Calculated with PBEsol in VASP, the Debye temperature, entropy at 298 K and elastic constant C13 of 13 crystals that contain tin are set out below.

| crystal | structure | elastic Debye temperature (K) | entropy at 298 K (J/(K·mol of atoms)) | C13 (GPa) |
|---|---|---|---|---|
| ZnAg2SnS4 | I-42m | 233.59 | 36 | 59.57 |
| KSnBi | P6_3mc | 149.35 | 51 | 12.89 |
| Si2Sn | P3m1 | 366.36 | 28 | 34.94 |
| SnO2 | I4_1/amd | 401.46 | 19 | 113.20 |
| SnPbTe2 | R-3m | 205.43 | 52 | 35.01 |
| Cd2SnS3 | P-3m1 | 279.67 | 39 | 56.77 |
| HfSnSe4 | I-4 | 123.28 | 45 | 14.84 |
| SnC | wurtzite | 476.39 | 20 | 54.01 |
| NaSn | P4/mmm | 233.67 | 45 | 15.94 |
| Si7Sn | R3m | 466.82 | 22 | 42.03 |
| Cd3SnSe4 | P4/mmm | 239.32 | 45 | 38.18 |
| Mg2TiSnO6 | R3 | 614.17 | 16 | 88.28 |
| ZnSnSb2 | I-42d | 214.89 | 42 | 36.18 |

On the whole, a higher entropy at 298 K goes with a lower Debye temperature. SnPbTe2 is an exception: its entropy at 298 K is higher than that of HfSnSe4 (52 J/(K·mol of atoms) against 45 J/(K·mol of atoms)), yet its Debye temperature is higher (205.43 K against 123.28 K).